Table of lattice parameter c, minimum direct gap and lattice parameter b for crystals of space group C222_1 that contain oxygen

Here you find 6 crystals of space group C222_1 that contain oxygen with their lattice parameter c, minimum direct gap and lattice parameter b, each calculated with PBE in Quantum ESPRESSO.

```
crystal,c (Å),minimum direct gap (eV),b (Å)
SiO2,8.38,5.57,8.898
SnSiO4,7.56,2.97,7.430
SiGeO4,7.11,4.24,7.181
GaPO4,7.04,4.42,7.132
Li2AlGaO4,6.36,3.86,7.530
SiCO4,6.30,6.41,6.343
```

The lattice parameter b is largest for SiO2, at 8.898 Å, and smallest for SiCO4, at 6.343 Å. In general, a larger lattice parameter b goes with a larger lattice parameter c in this table. The tendency breaks for Li2AlGaO4 and SiGeO4. With 7.530 Å against 7.181 Å, the lattice parameter b of Li2AlGaO4 is larger, yet its lattice parameter c (6.36 Å) is smaller than that of SiGeO4 (7.11 Å).